### Crystals that contain barium: formation energy, maximum atomic spin moment and band gap on the k-point mesh

Using VASP with PBE+U, the formation energy, maximum atomic spin moment and band gap on the k-point mesh were calculated for 11 crystals that contain barium. The table shows the results. Gaps under 0.1 eV are given as zero. Only the formula is needed for the mean atomic mass, so it does not depend on the calculations.

```
crystal	structure	mean atomic mass (u)	formation energy (eV/atom)	max. spin moment of an atom (μB)	gap on the k-point mesh (eV)
Ba2Ni3AgO6	Fmmm	55	-1.52	1.7	0.00
Ba2LuMn4O8	Cmmm	53	-2.54	4.4	0.00
BaLuMn2O6	Cmmm	52	-2.69	3.6	0.00
Ba2Ni2CuO5	Cmmm	54	-1.76	1.7	0.00
Ba2HfCrO6	I4/mmm	60	-3.18	2.1	0.46
Ba3Cr2O7	Cmce	52	-2.65	2.1	1.06
Ba5ZrV4O15	P1	49	-3.06	1.0	1.14
BaSr2CrO5	I4/mcm	49	-2.84	1.9	1.50
BaVSi3O9	Cc	30	-3.17	1.0	1.82
Ba2InFeF9	P2_1	47	-3.42	3.8	2.57
Ba2NiGe2O7	P2_12_12	49	-2.47	1.8	3.04
```

On the whole, the band gap on the k-point mesh is smaller where the mean atomic mass is higher. The tendency does not hold for Ba2HfCrO6 and Ba2LuMn4O8: Ba2HfCrO6 has the higher mean atomic mass, 60 u against 53 u, but a larger band gap on the k-point mesh, 0.46 eV against 0.00 eV.